Calculated density, volume per atom and formation energy of crystals that contain oxygen

The following entries cover 9 crystals that contain oxygen. Their density, volume per atom and formation energy are calculated values, obtained with SevenNet-l3i5+D3(BJ) in SevenNet 0.13.0. The column of mean atomic mass is fixed by the formula of each crystal and is not a computed result.

| crystal | density (g/cm³) | volume per atom (Å³) | mean atomic mass (u) | formation energy (eV/atom) |
|---|---|---|---|---|
| HfGeO4 (I4_1/a) | 8.4 | 10.408 | 52.5 | -2.687 |
| Sc2HfGeO7 (Cmc2_1) | 5.8 | 11.833 | 41.2 | -2.897 |
| YScAl2O6 (I-42m) | 4.8 | 9.739 | 28.4 | -3.284 |
| Mg2CdO3 (P2_1/m) | 5.4 | 10.673 | 34.8 | -2.197 |
| HfTiSi2N4O2 (P1) | 4.6 | 13.416 | 37.1 | -1.832 |
| Zn2CdO3 (Imm2) | 6.0 | 13.489 | 48.5 | -1.289 |
| Si3GeO8 (C2/m) | 4.8 | 8.253 | 23.7 | -2.471 |
| ZrSn3O8 (P2) | 6.5 | 12.328 | 47.9 | -2.137 |
| AlIn3P2O10 (P1) | 4.9 | 12.631 | 37.1 | -2.058 |

Of the crystals listed, Zn2CdO3 has the highest formation energy, at -1.289 eV/atom, and YScAl2O6 the lowest, at -3.284 eV/atom. Crystals with a higher formation energy tend to have a larger volume per atom as well, although the relation is not strict. The tendency does not hold for Si3GeO8 and Sc2HfGeO7. With a formation energy of -2.471 eV/atom, Si3GeO8 exceeds Sc2HfGeO7 (-2.897 eV/atom), while its volume per atom of 8.253 Å³ is smaller than the 11.833 Å³ of Sc2HfGeO7.